For 9 films that contain germanium, the table gives the band gap, ionisation energy and electron affinity. The calculations used r2SCAN as implemented in VASP. The structures used here had been relaxed with PBEsol.

```
crystal	crystal structure	film	band gap (eV)	ionisation energy (eV)	electron affinity (eV)
GeO2(100)	P4_12_12	9.9 Å	3.86	8.7	4.846
MgGeO3(100)	C2/m	12.4 Å	3.58	8.3	4.723
SiGeN2O(010)	Cm	8.9 Å	2.44	6.8	4.391
CdGeP2(110)	I-42d	8.1 Å	1.03	5.5	4.494
CdCu2GeSe4(100)	I-42m	8.6 Å	0.82	5.7	4.857
Si2Ge2H(010)	–	13 Å, H-capped, H at the surface	0.70	4.5	3.830
Ge3C(11-20)	R3m	3.6 Å	0.61	4.8	4.194
Ge3Sn(10-10)	P-3m1	14.4 Å, H-capped	0.39	4.4	3.968
SiGe(100)	Iba2	10.2 Å, H-capped	0.26	4.2	3.988
```

The ionisation energy tends to be higher in crystals whose band gap is larger. CdGeP2(110) and CdCu2GeSe4(100) go against this tendency. The band gap of CdGeP2(110) is larger (1.03 eV against 0.82 eV), yet its ionisation energy is lower (5.5 eV against 5.7 eV). For the 3 crystals that contain oxygen, the mean band gap is 3.29 eV, against 0.64 eV for the rest.